## Crystals of space group Pm-3m, calculated densities

VASP 6.6.1 calculations with PBE give the densities listed here for 14 crystals of space group Pm-3m. Mean atomic masses come from the formulas, not from the calculations.

| crystal | mean atomic mass (u) | density (g/cm³) |
|---|---|---|
| Os3ReC | 154 | 19.33 |
| BaTl3B | 152 | 8.71 |
| Ba3AlP | 94 | 3.28 |
| ZnIr3C4 | 86 | 13.55 |
| Hf2H3 | 72 | 11.53 |
| Na3ZrHf | 68 | 3.62 |
| GaIn3P4 | 67 | 5.49 |
| Nb4O3 | 60 | 8.16 |
| Na4Hg | 59 | 2.40 |
| Mg3ScBr3 | 51 | 2.74 |
| TaSi6 | 50 | 3.06 |
| MgTi3O4 | 29 | 4.85 |
| ZrAl3N4 | 29 | 4.78 |
| AlH4 | 6 | 1.32 |

Os3ReC has the highest density in the table, 19.33 g/cm³, and AlH4 the lowest, 1.32 g/cm³. The mean atomic mass and the density tend to rise together: a higher mean atomic mass mostly comes with a higher density. Ba3AlP does not fit this trend. Its mean atomic mass is higher than that of Nb4O3 (94 u against 60 u), yet its density is lower (3.28 g/cm³ against 8.16 g/cm³). Ba3AlP is less dense than Nb4O3 because its atoms take up more room (47.59 Å³ against 12.20 Å³ per atom). This more than offsets their greater mass. Os3ReC and BaTl3B have nearly the same mean atomic mass, 154 u and 152 u, but their density differs clearly: 19.33 g/cm³ against 8.71 g/cm³.

Measured volumes are usually slightly smaller than those from PBE, and measured densities correspondingly slightly higher.